## Crystals that contain hafnium compared by elastic constant C44 and minimum direct gap

The table lists the elastic constant C44 and minimum direct gap of 8 crystals that contain hafnium, calculated with rev-vdW-DF2 in CP2K 2026.2.

| crystal | structure | C44 (GPa) | minimum direct gap (eV) |
|---|---|---|---|
| SrHfN2 | R-3m | 108.8 | 0.811 |
| SrHfO3 | cubic perovskite | 90.2 | 4.197 |
| HfSiO4 | F-43m | 27.6 | 4.400 |
| HfO2 | CdI2 type | 11.8 | 4.995 |
| HfSeS | P-3m1 | 11.4 | 0.953 |
| HfSnS4 | P-3m1 | 11.3 | 1.604 |
| HfSnSe4 | P-3m1 | 8.6 | 0.948 |
| HfSnS4 | P3m1 | 8.3 | 1.693 |

SrHfN2 has the highest elastic constant C44 in the table (108.8 GPa) and HfSnS4 (P3m1) the lowest (8.3 GPa). No clear link between the minimum direct gap and the elastic constant C44 can be seen here. Averaged over the 3 crystals that contain tin, the elastic constant C44 is 9.4 GPa, against 50.0 GPa for the rest.